### Crystals of space group P4mm, with net spin moment per atom and formation energy

The table lists net spin moment per atom and formation energy for 15 crystals of space group P4mm. All values were calculated with PBE in VASP.

| crystal | net moment per atom (μB) | formation energy (eV/atom) |
|---|---|---|
| MnFeCoNi | 2.17 | −0.02 |
| FeNi | 1.59 | −0.03 |
| MnFePdPt | 1.95 | −0.12 |
| Ti4CoNiCu2 | 0.14 | −0.17 |
| Co3Au5 | 0.66 | 0.13 |
| CoNi3Pt4 | 0.68 | −0.05 |
| Fe4BiP | 0.00 | 0.14 |
| MnCoNi3Pt3 | 1.05 | −0.12 |
| Ni2PdPt | 0.47 | −0.02 |
| MnFeCo2Ni2Pt2 | 1.39 | −0.12 |
| MnFeNiPt | 1.93 | −0.07 |
| NbVMo2O10 | 0.01 | −2.23 |
| Fe6Co6NiPt | 2.00 | −0.04 |
| Fe2Co2Au3Pt | 1.23 | 0.02 |
| SrLa3Co4P4 | 0.22 | −0.93 |

The net spin moment per atom and the formation energy appear unrelated here.